Calculated density, elastic constant C33, elastic constant C11 and maximum zone-centre phonon frequency without LO shift of crystals that contain chlorine

Calculated values of the density, elastic constant C33, elastic constant C11 and maximum zone-centre phonon frequency without LO shift are given below for 7 crystals that contain chlorine. They were obtained with SevenNet-0+D3(BJ), using SevenNet.

```
crystal               density (g/cm³)  C33 (GPa)  C11 (GPa)  max. phonon at Γ, no LO shift (cm⁻¹)
CuAgCl2 (P-4m2)                 4.544         66      50.67                                   235
NbSbN2Cl2 (R3m)                 4.853         49      68.29                                   542
Li3Cl2F (I4/mmm)                2.208         49      78.21                                   485
Hg2ICl (I4mm)                   7.446         60      15.76                                   231
LuTlAsCl (R3m)                  7.417         50      61.04                                   199
Ca3Ga2Cl2O5 (I4/mmm)            4.053         85     147.87                                   790
Sc2Br3Cl3 (R3)                  3.290         17      34.17                                   284
```

Of all entries, the elastic constant C11 of Ca3Ga2Cl2O5 is the highest, with 147.87 GPa. The elastic constant C11 of Hg2ICl is the lowest, with 15.76 GPa. Crystals with a higher elastic constant C11 tend to have a higher maximum zone-centre phonon frequency without LO shift as well. Comparison of LuTlAsCl with Sc2Br3Cl3 shows a departure from this pattern. The elastic constant C11 of LuTlAsCl is higher (61.04 GPa compared with 34.17 GPa), whereas its maximum zone-centre phonon frequency without LO shift is lower (199 cm⁻¹ compared with 284 cm⁻¹). It should be kept in mind that these calculations say nothing about whether all of the crystals can be made. Some of them exist only on paper.